Calculations with PBE+D3 in CP2K 2026.2 have now been completed for 10 crystals with the zinc-blende structure, and the table presents the resulting formation energy, band gap and lattice parameter a. The column for mean atomic mass requires no calculation, since it is determined by the formula.

```
crystal  formation energy (eV/atom)  band gap (eV)  mean atomic mass (u)   a (Å)
SiC                           -0.27          1.417                    20  4.3599
AlN                           -1.47          3.318                    20  4.3751
GaN                           -0.57          1.557                    42  4.5423
SrO                           -2.61          2.531                    52  5.5961
NaSb                           0.64          0.000                    72  6.8703
AlSb                          -0.16          1.252                    74  6.1990
CsCl                          -2.03          4.245                    84  7.8130
LuS                           -1.60          0.000                   104  5.9259
LaAs                          -1.05          1.378                   107  6.7893
BiTe                           0.23          0.000                   168  7.1861
```

On the whole, mean atomic mass and lattice parameter a move in the same direction across the table, although individual crystals depart from this. One departure from the trend concerns LuS and NaSb. With a mean atomic mass of 104 u, LuS lies above NaSb at 72 u, but its lattice parameter a, 5.9259 Å, is smaller than that of NaSb, 6.8703 Å.